### Results for crystals of space group Im-3m that contain germanium: formation energy, net spin moment per atom and lattice parameter a

Calculations with PBE+U in VASP 6.6.1 have given us the formation energy, net spin moment per atom and lattice parameter a of 8 crystals of space group Im-3m that contain germanium, which are set out in the table below. Unlike the other columns, the mean atomic mass was not calculated but taken from the formula of each crystal.

| crystal | formation energy (eV/atom) | net moment per atom (μB) | a (Å) | mean atomic mass (u) |
|---|---|---|---|---|
| Eu3Zn6Ge2 | -0.258 | 2.0 | 9.802 | 90.3 |
| Gd3Co6Ge2 | -0.324 | 1.6 | 8.875 | 88.2 |
| Gd4Os7Ge6 | -0.346 | 1.6 | 8.430 | 141.0 |
| Gd4Ga6FeGe6 | -0.463 | 0.0 | 8.669 | 90.5 |
| Gd3Ni6Ge2 | -0.523 | 1.9 | 8.897 | 88.1 |
| Gd4Ru7Ge6 | -0.539 | 1.6 | 8.427 | 104.3 |
| Gd4RhIr6Ge6 | -0.812 | 1.7 | 8.477 | 136.5 |
| Gd6Pt13Ge4 | -0.933 | 1.9 | 9.609 | 163.9 |

In most cases, the crystals whose net spin moment per atom is larger are also those whose lattice parameter a is larger. This tendency does not hold everywhere. Gd4Os7Ge6 has a larger net spin moment per atom than Gd4Ga6FeGe6 (1.6 μB against 0.0 μB), yet its lattice parameter a of 8.430 Å is smaller than the 8.669 Å of Gd4Ga6FeGe6. Of all the entries, Eu3Zn6Ge2 shows the largest lattice parameter a, namely 9.802 Å, and Gd4Ru7Ge6 the smallest, namely 8.427 Å.